The table below lists change in volume per atom, density of states near the Fermi level and distance to the site's neighbours for 10 copper-doped crystals. All values were calculated with r2SCAN in VASP.

| crystal | crystal structure | defect | change in volume (%) | DOS within 0.4 eV of the Fermi level (states/eV per atom) | mean distance to neighbours (Å) |
|---|---|---|---|---|---|
| NbSiAs | P4/nmm | Cu-doped, cell of 24 atoms | −0.245 | 0.3 | 2.556 |
| Ti3Au | Pm-3n | Cu-doped, cell of 32 atoms | −0.715 | 1.0 | 2.815 |
| LaZn | CsCl type | Cu-doped, cell of 32 atoms | −0.507 | 0.9 | 3.207 |
| SrIr2 | cubic Laves | Cu-doped, cell of 24 atoms | −0.187 | 0.8 | 2.753 |
| Zr2Fe | I4/mcm | Cu-doped, cell of 24 atoms | 0.654 | 0.9 | 2.780 |
| CrB | Cmcm | Cu-doped, cell of 24 atoms | 0.551 | 0.6 | 2.200 |
| CoIrSi4 | P4/mmm | Cu-doped, cell of 24 atoms | −0.750 | 0.3 | 2.430 |
| NiSbS | P2_13 | Cu-doped, cell of 24 atoms | 1.347 | 0.4 | 2.542 |
| Li2InAg | F-43m | Cu-doped, cell of 32 atoms | −1.388 | 0.3 | 2.740 |
| PtIrMo6 | Pm-3 | Cu-doped, cell of 32 atoms | −0.588 | 0.9 | 2.734 |

Among these crystals, Cu-doped NiSbS has the largest change in volume per atom (1.347 %) and Cu-doped Li2InAg the smallest (−1.388 %). No clear trend links the change in volume per atom to the distance to the site's neighbours within this table.